The change in volume per atom and distance to the site's neighbours given here for 16 point defects in crystals that contain aluminium came from PET-MAD-S 1.6 calculations run in UPET.

| crystal | crystal structure | defect | change in volume (%) | mean distance to neighbours (Å) |
|---|---|---|---|---|
| Zr2AlN | P6_3/mmc | 12.5% Ge | -0.47 | 3.0886 |
| Al | fcc | Sb-doped, cell of 36 atoms | 2.29 | 2.9428 |
| Ti4AlGeC2 | P-6m2 | As-doped, cell of 32 atoms | -0.38 | 2.8825 |
| Li2AlAg | F-43m | Pb-doped, cell of 32 atoms | 2.73 | 2.8405 |
| AlAg | P3m1 | 25% Zn | -1.11 | 2.8087 |
| AlGa2Sb3 | C222_1 | 12.5% Mg | 1.40 | 2.7465 |
| AlRu | CsCl type | 6.25% Nb | 1.38 | 2.6117 |
| Al4Ga2P3N3 | P3m1 | Te-doped, cell of 48 atoms | 1.65 | 2.5491 |
| VAlFe2 | Immm | 25% Zn, +2% biaxial strain in the (110) plane | 2.13 | 2.5306 |
| Al4Ga2AsP5 | Cm | Sn-doped, cell of 36 atoms | 1.25 | 2.5231 |
| Al4GaAs5 | Imm2 | 20% Ge | 0.84 | 2.5078 |
| AlAgS2 | P3m1 | 12.5% Se | 2.15 | 2.4937 |
| AlBAs2 | I2_12_12_1 | Te-doped, cell of 32 atoms | 1.84 | 2.3493 |
| AlGa5P6 | Cm | 20% Si | -1.85 | 2.2832 |
| Hf2Al4C5 | R-3m | N-doped, cell of 33 atoms | -0.81 | 2.0434 |
| Al2GaN3 | P6_3mc | Ge-doped, cell of 48 atoms | -0.20 | 1.8785 |

The table showed no evident trend linking the change in volume per atom to the distance to the site's neighbours.